### Crystals of space group Cm: calculated volume per atom and density

We collect here the volume per atom and density of 15 crystals of space group Cm. Each value was computed with PBEsol using VASP 6.6.1.

| crystal | volume per atom (Å³) | density (g/cm³) |
|---|---|---|
| FeCoB | 8.531 | 8.149 |
| Zn2CdHg3Te6 | 32.170 | 6.928 |
| Ta3NbO10 | 13.800 | 6.839 |
| SrHfTaNbO8 | 13.797 | 6.699 |
| Cu6Te5Se | 22.881 | 6.642 |
| NbAsP | 16.659 | 6.605 |
| ScNbSi2Te8 | 27.081 | 6.207 |
| In3SbAsN | 24.939 | 6.161 |
| Cd5HgTe5S | 32.546 | 6.091 |
| Cd3HgTe2S2 | 29.386 | 6.054 |
| CaHfAl5Sb5 | 22.743 | 5.855 |
| Al3Ga2In3N8 | 12.483 | 5.628 |
| GaIn4Sb3P2 | 29.433 | 5.395 |
| Zn10TeSe8S | 22.594 | 5.311 |
| La4C4SO3 | 18.416 | 5.138 |

Within this table, the density and the volume per atom show no evident correlation. The density follows directly from the mean atomic mass and the volume per atom. It is their quotient. A factor of 1.6605 converts u/Å³ into g/cm³.